Results for crystals of space group Pmm2 that contain oxygen: band gaps

The band gaps of 12 crystals of space group Pmm2 that contain oxygen were obtained from PBE calculations performed with CP2K and are collected in the table. Prior to these calculations, the structures were relaxed with PBEsol. Unlike the other quantities, the mean atomic mass follows from the composition alone and was not obtained from the calculations.

| crystal | band gap (eV) | mean atomic mass (u) |
|---|---|---|
| NbSnPb2O6 | 0.000 | 72.20 |
| AuMo2BiO6 | 0.000 | 69.38 |
| TiPbSO2 | 0.518 | 63.83 |
| NbSn2BiO6 | 1.567 | 63.53 |
| LiInPb2O6 | 0.000 | 63.22 |
| W3TeO12 | 1.290 | 54.44 |
| TaGeSn2O8 | 0.000 | 51.58 |
| Hf3SiGe2Sn2O16 | 1.771 | 50.09 |
| Zr2HfNbO8 | 0.000 | 48.49 |
| Sr2ZrTiO6 | 2.574 | 41.03 |
| Ca2ScNbO6 | 2.505 | 31.40 |
| LiInSi2O6 | 1.962 | 27.39 |

A higher mean atomic mass is, in most cases, accompanied by a smaller band gap. NbSn2BiO6 goes against this: its mean atomic mass is higher than that of Zr2HfNbO8 (63.53 u against 48.49 u), yet its band gap is larger (1.567 eV against 0.000 eV). The mean band gap is 0.173 eV for the 3 crystals that contain lead and 1.297 eV for those that do not.